The table lists 9 films with (001) faces with their surface energy and mean nearest-neighbour distance. We calculate all values with MEAM in LAMMPS 22 Jul 2025.

| crystal | crystal structure | film | surface energy (J/m²) | mean nearest-neighbour distance (Å) |
|---|---|---|---|---|
| Co2Pd(001) | Immm | 4.0 Å | 2.008 | 2.482 |
| Ti(001) | fcc | 4.1 Å | 2.378 | 2.671 |
| FeCo(001) | Imma | 8.1 Å | 2.461 | 2.430 |
| Fe2Co(001) | Fmmm | 12.1 Å | 2.405 | 2.437 |
| Pt(001) | fcc | 9.9 Å | 2.273 | 2.745 |
| Mo(001) | bcc | 9.4 Å | 2.942 | 2.723 |
| Li(001) | fcc | 10.8 Å | 0.406 | 3.072 |
| TiN(001) | rock salt | 12.6 Å | 1.775 | 2.089 |
| Ni(001) | fcc | 8.7 Å | 1.936 | 2.473 |

The surface energy neither rises nor falls in any clear way with the mean nearest-neighbour distance here.